This entry collects the minimum direct gap, electron affinity and ionisation energy of 9 films with (110) faces that contain oxygen. All values come from r2SCAN calculations run in VASP. The geometries are taken from an earlier relaxation carried out with PBE.

```
crystal,crystal structure,film,minimum direct gap (eV),electron affinity (eV),ionisation energy (eV)
NaAgO(110),half-Heusler,8.1 Å,0.29,3.228,3.52
ZnO(110),rock salt,10.7 Å,0.36,4.948,5.21
CdPdO2(110),Pmna,7.0 Å,0.76,4.733,5.38
Ge6P2N4O3(110),–,"9 Å, P at the surface",0.74,5.027,5.74
AgIO4(110),I-42m,14.7 Å,0.77,6.433,6.94
Ge2N2O(110),–,"9 Å, N at the surface",2.26,5.039,7.12
BiVO4(110),I4_1/amd,10.5 Å,2.87,5.172,7.99
SnO2(110),I-42d,10.3 Å,2.13,6.051,8.18
SiO2(110),C222_1,4.4 Å,6.21,2.541,8.75
```

The ionisation energy and the minimum direct gap move largely in step, and a larger minimum direct gap is found mostly among the crystals whose ionisation energy is higher. Among the crystals that break the pattern are Ge6P2N4O3(110) and CdPdO2(110), where a higher ionisation energy for Ge6P2N4O3(110) (5.74 eV against 5.38 eV) goes with a smaller minimum direct gap (0.74 eV against 0.76 eV). The largest minimum direct gap in the set belongs to SiO2(110) (6.21 eV), and the smallest belongs to NaAgO(110) (0.29 eV).